Using VASP 6.6.1 with r2SCAN, we computed the band gap on the k-point mesh and maximum atomic spin moment of 8 crystals of space group Imm2 that contain fluorine, and the table reports the results. The calculations start from structures that had been relaxed with PBE+U. A gap below 0.1 eV counts as zero. Only the mean atomic mass is not a computed quantity here, as it is determined by the formula.

| crystal | mean atomic mass (u) | gap on the k-point mesh (eV) | max. spin moment of an atom (μB) |
|---|---|---|---|
| Li2VFeF7 | 23 | 0.2 | 3.79 |
| Li2CrFeF7 | 23 | 0.5 | 3.73 |
| NaLiMn2F7 | 25 | 0.2 | 4.43 |
| Na2Fe2F7 | 26 | 0.0 | 4.15 |
| KNaFe2F7 | 28 | 0.0 | 4.17 |
| Mn4O3F5 | 30 | 0.0 | 4.22 |
| NaMn2TlF7 | 43 | 0.1 | 4.49 |
| In2FeNiF7 | 43 | 0.9 | 4.22 |

Among these crystals, NaMn2TlF7 has the largest maximum atomic spin moment, 4.49 μB, and Li2CrFeF7 the smallest, 3.73 μB. Crystals with a larger maximum atomic spin moment tend to have a higher mean atomic mass as well, although the trend is not strict. An example that departs from the trend is NaLiMn2F7. Its maximum atomic spin moment of 4.43 μB lies above the 4.17 μB of KNaFe2F7, yet its mean atomic mass is lower: 25 u against 28 u. The 5 crystals that contain iron have a mean maximum atomic spin moment of 4.01 μB, the others one of 4.38 μB.